Calculations with PET-OMat-S in UPET yielded the volumes per atom of 6 crystals that contain nickel, which are listed below. The values of the mean atomic mass derive from the formula of each crystal, not from the calculations.

| crystal | structure | volume per atom (Å³) | mean atomic mass (u) |
|---|---|---|---|
| DyNiSb | half-Heusler | 21.299 | 114 |
| Hf2CoNiPt2Si4 | Cm | 14.702 | 98 |
| Mn2NiAg | P4/mmm | 14.310 | 69 |
| Ni3S2 | R32 | 13.356 | 48 |
| FeNiMo | P3m1 | 12.897 | 70 |
| ZnNi3O4 | Pm-3n | 9.903 | 38 |

- There is a tendency for the mean atomic mass to increase along with the volume per atom: crystals with a larger volume per atom mostly have a higher mean atomic mass.
- An exception is Mn2NiAg: its volume per atom (14.310 Å³) is larger than that of FeNiMo (12.897 Å³), yet its mean atomic mass (69 u) is lower than that of FeNiMo (70 u).
- The volume per atom ranges from 9.903 Å³ for ZnNi3O4 to 21.299 Å³ for DyNiSb.